### Computed lattice parameter a and shear modulus in crystals of space group Pmm2 that contain antimony

This table summarizes calculated values of lattice parameter a and shear modulus for 7 crystals of space group Pmm2 that contain antimony. Each value comes from LDA, as implemented in VASP.

| crystal | a (Å) | shear modulus (GPa) |
|---|---|---|
| AlGaIn2Sb4 | 4.44 | 26 |
| AlGaIn2Sb3As | 4.36 | 26 |
| AlGaIn2Sb2As2 | 4.26 | 28 |
| AlGaIn2SbAs3 | 4.21 | 32 |
| Al6Sb2As3P | 4.09 | 37 |
| AlGa3SbAs3 | 4.06 | 40 |
| AlGa3SbP3 | 3.94 | 46 |

At one end of the range stands AlGaIn2Sb4, with a lattice parameter a of 4.44 Å, and at the other AlGa3SbP3, with 3.94 Å. The shear modulus and the lattice parameter a broadly move in opposite directions: where the shear modulus is higher, the lattice parameter a is usually smaller.